Below are calculated band gap and electron affinity for 12 films with (010) faces. The calculations used PBEsol and ran in CP2K. Before these calculations, the structures had been relaxed with PBE.

```
crystal          crystal structure    film  band gap (eV)  electron affinity (eV)
SiGeO4(010)                     Cc   4.4 Å          4.041                     4.3
MgWO4(010)                    P2/c   5.8 Å          3.933                     3.4
HfTiO4(010)                     Pc   5.0 Å          3.305                     4.6
MgSn2O3(010)                P2_1/m   4.0 Å          2.352                     2.5
TaTlS3(010)                   Pnma   7.1 Å          2.022                     3.9
HfPbS3(010)                   Pnma   7.6 Å          1.875                     4.5
HfGeO4(010)                   Cmmm   6.7 Å          1.855                     5.7
Ta2O5(010)                    Cmmm   6.6 Å          1.811                     3.9
SiO2(010)                       Cc   8.8 Å          1.791                     4.9
Cd5Te4Se(010)                  R3m   6.9 Å          1.419                     3.9
HfTi2Si3C6(010)                 Cm  14.5 Å          0.482                     3.8
Sc4AlInN6(010)                Cmmm  13.4 Å          0.352                     3.5
```

At the top for electron affinity stands HfGeO4(010), with 5.7 eV. At the bottom stands MgSn2O3(010), with 2.5 eV. In this set, the electron affinity does not track the band gap. The two seem unrelated. 4 crystals in the table contain hafnium. Their mean electron affinity is 4.7 eV. For the rest, it is 3.8 eV.